# Point defects in crystals that contain sulfur: change in volume per atom and distance to the site's neighbours

The following table gives the calculated change in volume per atom and distance to the site's neighbours for each of 14 point defects in crystals that contain sulfur. All values were obtained with PBE in VASP.

| crystal | crystal structure | defect | change in volume (%) | mean distance to neighbours (Å) |
|---|---|---|---|---|
| La2Sb2TeS | P4/nmm | Br-doped, cell of 24 atoms | 1.4 | 3.12 |
| CaS | R-3m | P-doped, +1.2% biaxial strain in the (111) plane, cell of 32 atoms | -0.2 | 2.91 |
| Mg2Cd4Se3S3 | P-3m1 | 8.33% Ag | -0.5 | 2.82 |
| Cd4Te2SeS | R3m | Sb-doped, cell of 32 atoms | -0.3 | 2.78 |
| Cd5Te2Se2S | R3m | 16.7% Sb | -0.3 | 2.78 |
| Zn2Cd2TeS3 | P3m1 | Cl-doped, cell of 32 atoms | -1.1 | 2.75 |
| Zn2Hg2SeS3 | P3m1 | In-doped, cell of 48 atoms | 1.6 | 2.64 |
| Mg3ZnS4 | Pm-3m | 8.33% In | 1.8 | 2.64 |
| Zn3TeSeS | P3m1 | Sb-doped, cell of 36 atoms | 0.8 | 2.57 |
| CdHgS2 | R3m | P-doped, cell of 28 atoms | -0.1 | 2.50 |
| ReMoTe2S2 | Imm2 | 25% As | 0.4 | 2.50 |
| Cr2CdS4 | spinel | Au-doped, cell of 28 atoms | -1.5 | 2.46 |
| ZrHfS3O | Amm2 | F-doped, cell of 24 atoms | 1.4 | 2.36 |
| HfSnS4 | I-4 | Mo-doped, cell of 30 atoms | -0.9 | 2.29 |

The distance to the site's neighbours is largest for Br-doped La2Sb2TeS, which reaches 3.12 Å, and smallest for Mo-doped HfSnS4, which has 2.29 Å. No consistent connection between the distance to the site's neighbours and the change in volume per atom can be discerned in these data.